# Calculated work function and surface energy of films that contain tungsten

Each of the 14 films that contain tungsten below is given with its work function and surface energy. These were calculated with r2SCAN in VASP 6.6.1.

| crystal | crystal structure | film | work function (eV) | surface energy (J/m²) |
|---|---|---|---|---|
| NbW8(100) | I4/mmm | 9.5 Å | 4.4 | 4.28 |
| AgW2(001) | Fmmm | 20.8 Å | 5.8 | 4.06 |
| WN2(11-20) | P-6m2 | 5.8 Å | 3.8 | 3.67 |
| W3Mo2(001) | C2/m | 5.0 Å | 3.8 | 3.57 |
| WB2(10-10) | P6_3/mmc | 7.6 Å | 4.3 | 3.35 |
| Ta2NbW5(100) | I4/mmm | 9.0 Å | 4.8 | 3.15 |
| TaW3Mo(010) | Fmm2 | 4.5 Å | 4.7 | 3.15 |
| Ta4W(100) | I4/m | 7.3 Å | 4.0 | 3.13 |
| TaW(010) | Cmme | 6.9 Å | 4.9 | 3.07 |
| VWGe4(110) | C2/m | 12.2 Å | 4.9 | 1.64 |
| TaWO4(010) | Cmmm | 3.5 Å | 5.2 | 1.58 |
| WGe2(101) | I4/mmm | 15.3 Å | 4.9 | 1.51 |
| TiWO4(100) | I-4m2 | 3.9 Å | 4.0 | 0.93 |
| Cs2WCl6(110) | Fm-3m | 14.3 Å | 4.2 | 0.13 |

Ta4W(100) and TaW(010) nearly match in surface energy, at 3.13 J/m² and 3.07 J/m². They differ clearly in work function, at 4.0 eV and 4.9 eV. The work function does not follow the surface energy in any clear way.